Calculated longitudinal speed of sound and shear modulus are given for 7 crystals of space group C2/c. The calculations were done with PET-OMat-S in UPET 0.3.1.

```
crystal    longitudinal speed of sound (km/s)  shear modulus (GPa)
CsFeTe2                                  1.77                  3.9
KFeTe2                                   2.16                  5.2
ZnNiSi2O6                                6.36                 55.8
SrNiSi2O6                                6.83                 63.7
Ni2Pd                                    5.26                 65.6
Fe4B3                                    7.71                141.9
Ta2VC3                                   6.70                175.1
```

In most cases, a higher longitudinal speed of sound goes with a higher shear modulus. Exceptions may occur. One exception is ZnNiSi2O6 compared with Ni2Pd: ZnNiSi2O6 has the higher longitudinal speed of sound of the two (6.36 km/s against 5.26 km/s), yet its shear modulus is lower (55.8 GPa against 65.6 GPa). If only the 3 crystals that contain iron are taken, the mean longitudinal speed of sound is 3.88 km/s. For the others, the mean is 6.29 km/s. For SrNiSi2O6, the longitudinal speed of sound is 6.83 km/s, and for Ta2VC3, 6.70 km/s. These are nearly the same. The shear modulus values, 63.7 GPa and 175.1 GPa, are not.